Poisson's ratio, elastic constant C13, shear modulus and formation energy for a set of crystals that contain chromium

This table contains calculated values of Poisson's ratio, elastic constant C13, shear modulus and formation energy for 9 crystals that contain chromium. All calculations were done in UPET 0.3.1 using PET-OMat-S.

\begin{tabular}{lrrrrr}
\hline
crystal & structure & Poisson's ratio & C13 (GPa) & shear modulus (GPa) & formation energy (eV/atom) \\
\hline
CrCuS2 & R-3m & 0.3674 & 59 & 22 & -0.50 \\
CrRuN2 & P3m1 & 0.4240 & 180 & 33 & -0.09 \\
CrInCuRu & P4mm & 0.3630 & 98 & 36 & 0.34 \\
HfCrSiC & R3m & 0.3576 & 123 & 51 & -0.32 \\
TiCrWN3 & P-3m1 & 0.3613 & 237 & 88 & -0.72 \\
MnCr3AlGa & P4mm & 0.2355 & 97 & 98 & -0.11 \\
NbCrAlC & P-6m2 & 0.2297 & 99 & 102 & -0.31 \\
CrMoC2 & R-3m & 0.2725 & 181 & 135 & 0.12 \\
Ta4CrC5 & R-3m & 0.2420 & 180 & 173 & -0.46 \\
\hline
\end{tabular}

The values show no clear connection between formation energy and elastic constant C13. The calculations say nothing about whether all of these crystals can be made, and some of them exist only on paper.